Results for crystals of four elements: shear modulus, bulk modulus, density and maximum zone-centre phonon frequency without LO shift

We calculated the shear modulus, bulk modulus, density and maximum zone-centre phonon frequency without LO shift of 11 crystals of four elements with PET-OMat-S in UPET. The table reports the results.

```
crystal	shear modulus (GPa)	bulk modulus (GPa)	density (g/cm³)	max. phonon at Γ, no LO shift (cm⁻¹)
InCuPI (I2_12_12_1)	17	37.1	5.028	348
Mg2ZnCdSe4 (Pm)	18	46.9	4.199	297
Hg2GeSnAs4 (I-4)	22	51.8	6.567	230
GdTaP2Cl2 (R-3m)	14	66.2	5.882	361
NaLaVO4 (I4mm)	54	121.9	5.017	685
ZrTaAlC (P-3m1)	97	143.8	8.137	636
MgTi4NiO8 (F-43m)	55	152.6	4.278	607
Fe2CoNi4Pd (Pmmm)	87	171.8	9.105	264
LaTi2PbO6 (R32)	31	174.3	7.134	658
Al4CoNi2Ir (Pmmm)	76	174.5	7.961	420
ZrTaNb2N4 (P4mm)	104	281.4	9.490	572
```

The density is highest for ZrTaNb2N4 (9.490 g/cm³). It is lowest for Mg2ZnCdSe4 (4.199 g/cm³). The shear modulus and the density mostly rise together in this table. Compare MgTi4NiO8 with Hg2GeSnAs4. The shear modulus is 55 GPa for MgTi4NiO8 and 22 GPa for Hg2GeSnAs4. The density, however, is 4.278 g/cm³ for MgTi4NiO8 and 6.567 g/cm³ for Hg2GeSnAs4, so it is lower for MgTi4NiO8.